Below, 15 point defects in crystals that contain germanium are compared by their change in volume per atom and distance to the site's neighbours. Every entry is a calculated result, obtained with LDA in CP2K.

```json
[
  {"crystal": "Ge7Sn", "crystal structure": "P3m1", "defect": "As-doped, cell of 32 atoms", "change in volume (%)": 0.7, "mean distance to neighbours (Å)": 2.5162},
  {"crystal": "Si3Ge2", "crystal structure": "Cm", "defect": "P-doped, cell of 30 atoms", "change in volume (%)": -0.7, "mean distance to neighbours (Å)": 2.3429},
  {"crystal": "Ge3Sn", "crystal structure": "Pmn2_1", "defect": "4.17% P", "change in volume (%)": -0.1, "mean distance to neighbours (Å)": 2.4917},
  {"crystal": "SiGe", "crystal structure": "zinc blende", "defect": "6.25% In", "change in volume (%)": 1.7, "mean distance to neighbours (Å)": 2.5332},
  {"crystal": "Si2GeSn", "crystal structure": "P-4m2", "defect": "25% Pb, +2.4% biaxial strain in the (001) plane", "change in volume (%)": 0.6, "mean distance to neighbours (Å)": 2.5829},
  {"crystal": "Si4Ge3Sn5", "crystal structure": "P3m1", "defect": "6.67% Sb", "change in volume (%)": 0.6, "mean distance to neighbours (Å)": 2.6746},
  {"crystal": "SiGeSn2", "crystal structure": "P3m1", "defect": "B-doped, cell of 32 atoms", "change in volume (%)": -2.7, "mean distance to neighbours (Å)": 2.2560},
  {"crystal": "Si7Ge", "crystal structure": "Pm", "defect": "Sn-doped, cell of 32 atoms", "change in volume (%)": 1.4, "mean distance to neighbours (Å)": 2.5071},
  {"crystal": "GeSn", "crystal structure": "P3m1", "defect": "Mn-doped, cell of 32 atoms", "change in volume (%)": -1.7, "mean distance to neighbours (Å)": 2.4665},
  {"crystal": "Si4GeSn3", "crystal structure": "P-43m", "defect": "As-doped, cell of 32 atoms", "change in volume (%)": 0.5, "mean distance to neighbours (Å)": 2.4745},
  {"crystal": "Cu2HgGeS4", "crystal structure": "I-42m", "defect": "Ga-doped, cell of 32 atoms", "change in volume (%)": -0.6, "mean distance to neighbours (Å)": 2.3255},
  {"crystal": "Si2Ge3Sn5", "crystal structure": "R3m", "defect": "Sb-doped, cell of 30 atoms", "change in volume (%)": 0.5, "mean distance to neighbours (Å)": 2.7680},
  {"crystal": "Si7Ge5", "crystal structure": "Cm", "defect": "14.3% Ga", "change in volume (%)": 1.2, "mean distance to neighbours (Å)": 2.4077},
  {"crystal": "RbLaGe2O6", "crystal structure": "P4/mmm", "defect": "16.7% N", "change in volume (%)": 2.1, "mean distance to neighbours (Å)": 1.9107},
  {"crystal": "GeSb4Te7", "crystal structure": "P-3m1", "defect": "Br-doped, cell of 36 atoms", "change in volume (%)": 0.0, "mean distance to neighbours (Å)": 3.1347}
]
```

The change in volume per atom and the distance to the site's neighbours appear to vary independently of each other within this set. The distance to the site's neighbours ranges from 1.9107 Å for RbLaGe2O6 with 16.7% N to 3.1347 Å for Br-doped GeSb4Te7.